# Calculated minimum direct gaps for crystals that contain barium

Here are calculated values for 13 crystals that contain barium, covering minimum direct gaps, obtained with TPSS using VASP 6.6.1. The crystal structures were relaxed beforehand with r2SCAN. Unlike the other columns, the mean atomic mass is simply worked out from the formula.

| crystal | structure | mean atomic mass (u) | minimum direct gap (eV) |
|---|---|---|---|
| K2BaMgP2O8 | P-3m1 | 31 | 5.892 |
| Ba3Sr5Ti8O24 | P4/mmm | 40 | 1.892 |
| BaTiO3 | cubic perovskite | 47 | 1.964 |
| Ba2ScNbO6 | P4/mmm | 51 | 0.796 |
| Ba2TiSnO6 | Amm2 | 54 | 2.779 |
| BaSrTiPbO6 | Pmm2 | 58 | 1.918 |
| Ba2ZrSnO6 | P4/mmm | 58 | 2.821 |
| Ba2HfTiO6 | P4/mmm | 60 | 2.059 |
| BaZr2PbO6 | Pmm2 | 62 | 3.660 |
| Ba2YTaO6 | P4/mmm | 64 | 0.762 |
| Ba3Ta2ZnO9 | P-3m1 | 66 | 3.738 |
| Ba2HfPbO6 | P4/mmm | 76 | 0.993 |
| Ba2PbO4 | Pbam | 78 | 1.820 |

There is no obvious connection between the minimum direct gap and the mean atomic mass across these crystals. Looking at the minimum direct gap, the extremes are K2BaMgP2O8 at 5.892 eV and Ba2YTaO6 at 0.762 eV.